## Band gaps across crystals of space group P-4m2 that contain phosphorus

GPAW 26.7.0 calculations with WC give the band gaps of the 7 crystals of space group P-4m2 that contain phosphorus listed here. The calculations use structures previously relaxed with PBEsol. Mean atomic masses derive from the chemical formulas, not from the calculations.

```
crystal     band gap (eV)  mean atomic mass (u)
Ga2AsP              1.062                 61.34
LiIn3P2Te2          0.699                 83.57
In3AuP2Te2          0.000                107.32
In3AgP2Te2          0.000                 96.18
NaIn3P2Te2          0.249                 85.57
AlInP2              1.519                 50.94
GaInP2              0.937                 61.62
```

A larger band gap tends to go with a lower mean atomic mass. Averaged over the 4 crystals that contain tellurium, the band gap is 0.237 eV. The remaining crystals average 1.173 eV.